Calculated isotopically pure lattice thermal conductivity at 300 K, shear modulus and basal-plane phonon-limited electron mobility at 300 K for crystals that contain carbon

6 crystals that contain carbon with their isotopically pure lattice thermal conductivity at 300 K, shear modulus and basal-plane phonon-limited electron mobility at 300 K, calculated with PBEsol in Quantum ESPRESSO. For the mobility, the bands were fitted to HSE06 in VASP, and the electron–phonon couplings come from a GGA in Quantum ESPRESSO.

```json
[
  {"crystal": "MgC2", "structure": "I4/mmm", "lattice thermal conductivity at 300 K, single isotopes (W/(m K))": 16.12, "shear modulus (GPa)": 35, "basal-plane phonon-limited electron mobility at 300 K (cm²/(V s))": 56},
  {"crystal": "TiSiC2", "structure": "R3m", "lattice thermal conductivity at 300 K, single isotopes (W/(m K))": 117.58, "shear modulus (GPa)": 64, "basal-plane phonon-limited electron mobility at 300 K (cm²/(V s))": 67},
  {"crystal": "TiSi2C3", "structure": "I-4m2", "lattice thermal conductivity at 300 K, single isotopes (W/(m K))": 112.26, "shear modulus (GPa)": 82, "basal-plane phonon-limited electron mobility at 300 K (cm²/(V s))": 96},
  {"crystal": "MgAl2C2", "structure": "P-3m1", "lattice thermal conductivity at 300 K, single isotopes (W/(m K))": 19.15, "shear modulus (GPa)": 95, "basal-plane phonon-limited electron mobility at 300 K (cm²/(V s))": 232},
  {"crystal": "GeC", "structure": "R-3m", "lattice thermal conductivity at 300 K, single isotopes (W/(m K))": 213.11, "shear modulus (GPa)": 133, "basal-plane phonon-limited electron mobility at 300 K (cm²/(V s))": 390},
  {"crystal": "SiC", "structure": "wurtzite", "lattice thermal conductivity at 300 K, single isotopes (W/(m K))": 552.54, "shear modulus (GPa)": 184, "basal-plane phonon-limited electron mobility at 300 K (cm²/(V s))": 1303}
]
```

On the whole, the higher the shear modulus, the higher the isotopically pure lattice thermal conductivity at 300 K. For MgAl2C2 the shear modulus is higher than for TiSiC2 (95 GPa, 64 GPa), but the isotopically pure lattice thermal conductivity at 300 K is lower (19.15 W/(m K), 117.58 W/(m K)). The 3 crystals that contain silicon have a mean isotopically pure lattice thermal conductivity at 300 K of 260.79 W/(m K), the others 82.79 W/(m K).